## Table of maximum shift of a host atom and gap between filled and empty levels for point defects in crystals that contain tin

Here we give the maximum shift of a host atom and gap between filled and empty levels of 13 point defects in crystals that contain tin. The values come from PBE calculations in CP2K.

```
crystal	crystal structure	defect	max. shift of a host atom (Å)	gap between filled and empty levels (eV)
SiSn	Imm2	Sn-on-Si antisite, cell of 32 atoms	0.308	0.00
SiGe2Sn	P-4m2	O interstitial, cell of 33 atoms	0.579	0.00
SiSn3O8	Cmmm	H interstitial, cell of 25 atoms	0.337	0.00
SnC	P6_3mc	C vacancy (site 1 of 2), cell of 31 atoms	0.100	0.00
SnPbSeS	Pmm2	Pb vacancy, cell of 31 atoms	0.139	0.00
PtSnSeS3	Ima2	Sn interstitial, cell of 25 atoms	0.097	0.00
Si2GeSn3	P3m1	O interstitial, cell of 25 atoms	0.514	0.13
Hf2SiSnO8	I-4m2	Sn-on-Hf antisite (8-fold site), cell of 24 atoms	0.065	2.31
CdSnF6	R-3	Sn interstitial, cell of 33 atoms	0.969	1.89
SiSn7	P-43m	Sn-on-Si antisite, cell of 32 atoms	0.186	0.00
SnO2	P4_2/mnm	H interstitial, cell of 25 atoms	0.367	0.00
HfSiSn2O8	Cmm2	O vacancy (site 1 of 4), cell of 23 atoms	0.438	1.61
SnTe	rock salt	Li interstitial, cell of 33 atoms	0.295	0.00
```

No clear pattern connects the gap between filled and empty levels with the maximum shift of a host atom in this table. The maximum shift of a host atom ranges from 0.065 Å for the Sn-on-Hf antisite in Hf2SiSnO8 to 0.969 Å for the Sn interstitial in CdSnF6.